All entries in the table come from PBE calculations in VASP and give the density of states near the Fermi level, surface energy and mean nearest-neighbour distance of 9 films with (010) faces that contain antimony.

| crystal | crystal structure | film | DOS within 0.2 eV of the Fermi level (states/eV per atom) | surface energy (J/m²) | mean nearest-neighbour distance (Å) |
|---|---|---|---|---|---|
| Ba2AlSb(010) | Amm2 | 7.9 Å | 1.0 | 0.61 | 3.170 |
| BaSb2(010) | C2/m | 12.9 Å | 0.5 | 0.33 | 3.128 |
| InSb(010) | Pmmn | 6.1 Å | 0.7 | 0.25 | 2.978 |
| SrZrGaSb(010) | Amm2 | 8.4 Å | 1.0 | 1.02 | 2.883 |
| CrSb2(010) | Pnnm | 3.4 Å | 1.0 | 0.67 | 2.824 |
| GaAlSb2(010) | Cm | 11.2 Å | 0.3 | 0.30 | 2.768 |
| PdBiSb(010) | P-1 | 10.9 Å | 0.5 | 0.35 | 2.767 |
| FeSb2(010) | Pnnm | 16.3 Å | 0.8 | 0.92 | 2.566 |
| NiSb2(010) | Pnnm | 6.4 Å | 0.9 | 0.84 | 2.517 |

Across the table, a higher surface energy and a higher density of states near the Fermi level generally occur together. The trend does not hold for FeSb2(010) and Ba2AlSb(010), among others: FeSb2(010) has the higher surface energy of the two (0.92 J/m² against 0.61 J/m²) but a lower density of states near the Fermi level (0.8 states/eV per atom against 1.0 states/eV per atom).